**Calculated band gap, effective hole mass, mean nearest-neighbour distance and effective electron mass for crystals that contain sulfur**

For 13 crystals that contain sulfur, the band gap, effective hole mass, mean nearest-neighbour distance and effective electron mass given below were obtained from LDA calculations performed in CP2K.

```
crystal            band gap (eV)  hole mass (mₑ)  mean nearest-neighbour distance (Å)  electron mass (mₑ)
GeSeS (P1)                   1.5            0.45                               2.2580                0.46
MgZnS2 (P3m1)                2.3            0.46                               2.3353                0.18
AlGa3TeSeS2 (P1)             1.3            0.61                               2.3556                0.34
Mg2ZnCdS4 (I-42m)            2.1            0.44                               2.3664                0.19
MoS2 (P6_3/mmc)              0.7            0.66                               2.3855                0.55
ZnCd2HgS4 (Pm)               0.6            0.22                               2.4096                0.08
GaInS2 (P-6m2)               0.9            0.30                               2.4131                0.15
CaZnSeS (R3m)                1.5            0.49                               2.4242                0.14
Ga3InSe3S (P3m1)             0.5            0.17                               2.4536                0.10
MgHgS2 (P-4m2)               1.0            0.30                               2.4631                0.13
Al4Te2SeS (P3)               0.7            0.34                               2.4835                0.52
ZrSnS4 (P3m1)                0.7            0.71                               2.5407                0.49
Cd6Te2SeS3 (Pmm2)            0.4            0.13                               2.5893                0.05
```

Among the entries, the largest mean nearest-neighbour distance belongs to Cd6Te2SeS3, at 2.5893 Å, and the smallest to GeSeS, at 2.2580 Å. Crystals with a larger band gap tend to have a smaller mean nearest-neighbour distance.

MgHgS2 and ZnCd2HgS4 run counter to this trend. The band gap is 1.0 eV for MgHgS2 and 0.6 eV for ZnCd2HgS4, whereas the mean nearest-neighbour distance is 2.4631 Å and 2.4096 Å, so that the mean nearest-neighbour distance of MgHgS2 is larger despite its larger band gap. Likewise, CaZnSeS has a larger band gap than MoS2 (1.5 eV and 0.7 eV, respectively), while the mean nearest-neighbour distance of CaZnSeS (2.4242 Å) is larger than that of MoS2 (2.3855 Å). Calculated band gaps at the LDA level are typically smaller than those measured. It should be kept in mind that such calculations do not show whether every crystal listed can be made. Some have so far been described only on paper.